**Films that contain silver: calculated electron affinity and minimum direct gap**

The table lists the electron affinity and minimum direct gap of 16 films that contain silver. All values were calculated with PBEsol in GPAW 26.7.0.

| crystal | crystal structure | film | electron affinity (eV) | minimum direct gap (eV) |
|---|---|---|---|---|
| Li2AgCl3(010) | Immm | 5.2 Å | 2.9 | 3.18 |
| AlAgS2(110) | I-42d | 4.0 Å | 3.7 | 2.98 |
| InAgSe2(11-20) | P3m1 | 6.4 Å | 4.6 | 0.98 |
| K3Ag2Bi5S10(11-20) | – | 10 Å, Ag at the surface | 4.6 | 0.81 |
| CuAgBrCl(11-20) | P3m1 | 7.9 Å | 4.4 | 1.10 |
| LiAgCl2(10-10) | R-3m | 6.5 Å | 4.6 | 1.26 |
| CuAgCl2(001) | – | 11 Å, Cu at the surface | 4.8 | 0.92 |
| RhAgO2(10-10) | P6_3/mmc | 7.9 Å | 4.6 | 0.35 |
| KY2AgO4(010) | C2/m | 5.1 Å | 2.0 | 1.21 |
| InAgS2(11-20) | P3m1 | 8.2 Å | 4.8 | 0.88 |
| AgInTe2(11-20) | R-3m | 4.2 Å | 3.6 | 1.80 |
| Ag2GeS3(100) | Cmc2_1 | 5.8 Å | 4.2 | 1.52 |
| KAgBr2(10-10) | P-3m1 | 3.7 Å | 3.0 | 2.39 |
| NaAgO(110) | I4/mmm | 19.9 Å | 2.6 | 1.43 |
| AlAgSeS(010) | Cc | 8.2 Å | 4.0 | 1.91 |
| Ag2Se(100) | Cmcm | 6.9 Å | 4.1 | 1.29 |

A mean electron affinity of 3.1 eV is found for the 3 crystals that contain oxygen. The other crystals give a mean of 4.1 eV. Where the electron affinity is larger, the minimum direct gap is usually smaller. AlAgSeS(010) runs against this tendency when compared with KY2AgO4(010). Its electron affinity is larger, with 4.0 eV as opposed to 2.0 eV. Its minimum direct gap, however, is larger, with 1.91 eV as opposed to 1.21 eV.